**Calculated lattice parameter c and Grüneisen parameter of crystals of space group I4/mmm that contain rhodium**

Here you will find 8 crystals of space group I4/mmm that contain rhodium, each with its lattice parameter c and Grüneisen parameter. None of these values are measured. They come from PBEsol calculations run in VASP.

| crystal | c (Å) | Grüneisen parameter at 300 K |
|---|---|---|
| CaRh2P2 | 9.65 | 2.059 |
| Sc2Al5Rh | 8.14 | 1.852 |
| LaRh2Si2 | 10.23 | 1.583 |
| CaRh2Ge2 | 10.35 | 1.557 |
| BaRh2P2 | 12.56 | 1.529 |
| CaRh2Si2 | 9.96 | 1.480 |
| SrRh2Ge2 | 10.71 | 1.469 |
| KRh2P2 | 12.91 | 1.192 |

The Grüneisen parameter ranges from 1.192 for KRh2P2 to 2.059 for CaRh2P2. Across the table, a larger lattice parameter c tends to go with a smaller Grüneisen parameter. Compare CaRh2Ge2 with CaRh2Si2. Although CaRh2Ge2 has the larger lattice parameter c (10.35 Å, against 9.96 Å), its Grüneisen parameter of 1.557 is larger than the 1.480 of CaRh2Si2.